Mean nearest-neighbour distance and band gap for a set of crystals that contain yttrium

Calculations with GPAW at the WC level furnish the mean nearest-neighbour distance and band gap of the 10 crystals that contain yttrium collected in the following table.

\begin{tabular}{lrrr}
\hline
crystal & structure & mean nearest-neighbour distance (Å) & band gap (eV) \\
\hline
YPb3 & Cu3Au type & 3.398 & 0.00 \\
YSn3 & Cu3Au type & 3.286 & 0.00 \\
YMg & CsCl type & 3.253 & 0.00 \\
Cs2NaYBr6 & Fm-3m & 3.010 & 4.18 \\
YSe & rock salt & 2.846 & 0.00 \\
YNiBi & half-Heusler & 2.769 & 0.20 \\
Y3InN4 & Pmmm & 2.390 & 0.75 \\
Cs2NaYF6 & Fm-3m & 2.384 & 7.14 \\
YScO3 & P3m1 & 2.150 & 3.64 \\
Y2GaInN4 & P-42m & 2.098 & 0.44 \\
\hline
\end{tabular}

Y3InN4 and Cs2NaYF6 have almost the same mean nearest-neighbour distance (2.390 Å and 2.384 Å), but clearly different band gaps: 0.75 eV and 7.14 eV. In most cases, the crystal with the larger mean nearest-neighbour distance of a given pair is the one with the smaller band gap. The tendency does not hold for Cs2NaYBr6 and Y2GaInN4. Although the mean nearest-neighbour distance of Cs2NaYBr6 is larger (3.010 Å as against 2.098 Å), its band gap of 4.18 eV is larger than the 0.44 eV of Y2GaInN4.